# Point defects in crystals that contain carbon: computed substitution energy and density of states near the Fermi level

We calculated the substitution energy and density of states near the Fermi level of 16 point defects in crystals that contain carbon. The method was PBEsol, and the program was Quantum ESPRESSO 7.5. The results are in the table.

```json
[
  {"crystal": "Zr2AlC", "crystal structure": "P6_3/mmc", "defect": "B-doped, cell of 32 atoms", "substitution energy (eV)": 1.4, "DOS within 0.4 eV of the Fermi level (states/eV per atom)": 0.449},
  {"crystal": "Ti4Al2CN", "crystal structure": "P-3m1", "defect": "Si-doped, cell of 32 atoms", "substitution energy (eV)": -0.4, "DOS within 0.4 eV of the Fermi level (states/eV per atom)": 0.418},
  {"crystal": "Ti2CO", "crystal structure": "R-3m", "defect": "F-doped, cell of 28 atoms", "substitution energy (eV)": 1.5, "DOS within 0.4 eV of the Fermi level (states/eV per atom)": 0.416},
  {"crystal": "NbMo2CN2", "crystal structure": "P-6m2", "defect": "O-doped, cell of 24 atoms", "substitution energy (eV)": -0.2, "DOS within 0.4 eV of the Fermi level (states/eV per atom)": 0.407},
  {"crystal": "MoSiC2", "crystal structure": "P3m1", "defect": "Fe-doped, cell of 32 atoms", "substitution energy (eV)": 0.3, "DOS within 0.4 eV of the Fermi level (states/eV per atom)": 0.394},
  {"crystal": "Sr2Sc2As2C", "crystal structure": "P-6m2", "defect": "P-doped, cell of 28 atoms", "substitution energy (eV)": -3.4, "DOS within 0.4 eV of the Fermi level (states/eV per atom)": 0.384},
  {"crystal": "Ti2CN", "crystal structure": "R-3m", "defect": "O-doped, cell of 28 atoms", "substitution energy (eV)": -3.8, "DOS within 0.4 eV of the Fermi level (states/eV per atom)": 0.322},
  {"crystal": "TaNbCN", "crystal structure": "R3m", "defect": "W-doped, cell of 28 atoms", "substitution energy (eV)": 1.9, "DOS within 0.4 eV of the Fermi level (states/eV per atom)": 0.300},
  {"crystal": "Hf2TiCN2", "crystal structure": "P3m1", "defect": "Si-doped, cell of 24 atoms", "substitution energy (eV)": 3.6, "DOS within 0.4 eV of the Fermi level (states/eV per atom)": 0.294},
  {"crystal": "TiTaC2", "crystal structure": "R-3m", "defect": "Nb-doped, cell of 28 atoms", "substitution energy (eV)": 0.2, "DOS within 0.4 eV of the Fermi level (states/eV per atom)": 0.292},
  {"crystal": "NaIn2TlC2", "crystal structure": "P-6m2", "defect": "Pb-doped, cell of 24 atoms", "substitution energy (eV)": 0.3, "DOS within 0.4 eV of the Fermi level (states/eV per atom)": 0.277},
  {"crystal": "Zr2Hf2CN3", "crystal structure": "P3m1", "defect": "Bi-doped, cell of 32 atoms", "substitution energy (eV)": 7.0, "DOS within 0.4 eV of the Fermi level (states/eV per atom)": 0.263},
  {"crystal": "Hf2TiC3", "crystal structure": "Cmmm", "defect": "Mo-doped, cell of 24 atoms", "substitution energy (eV)": 1.4, "DOS within 0.4 eV of the Fermi level (states/eV per atom)": 0.229},
  {"crystal": "LiC6", "crystal structure": "P6/mmm", "defect": "Zn-doped, cell of 28 atoms", "substitution energy (eV)": 3.3, "DOS within 0.4 eV of the Fermi level (states/eV per atom)": 0.179},
  {"crystal": "Si4GeC3", "crystal structure": "P-43m", "defect": "B-doped, cell of 32 atoms", "substitution energy (eV)": -1.9, "DOS within 0.4 eV of the Fermi level (states/eV per atom)": 0.178},
  {"crystal": "WC", "crystal structure": "WC type", "defect": "O-doped, −1.5% biaxial strain in the (0001) plane, cell of 36 atoms", "substitution energy (eV)": -1.7, "DOS within 0.4 eV of the Fermi level (states/eV per atom)": 0.104}
]
```

No clear pattern connected density of states near the Fermi level with substitution energy among these crystals. The highest density of states near the Fermi level belonged to B-doped Zr2AlC. It came to 0.449 states/eV per atom. The lowest belonged to O-doped WC, at 0.104 states/eV per atom. A similar density of states near the Fermi level did not mean a similar substitution energy. Zn-doped LiC6 and B-doped Si4GeC3 had density of states near the Fermi level values of 0.179 states/eV per atom and 0.178 states/eV per atom, but substitution energy values of 3.3 eV and -1.9 eV. The defect energies were for neutral defects, with atoms exchanged with the pure elements.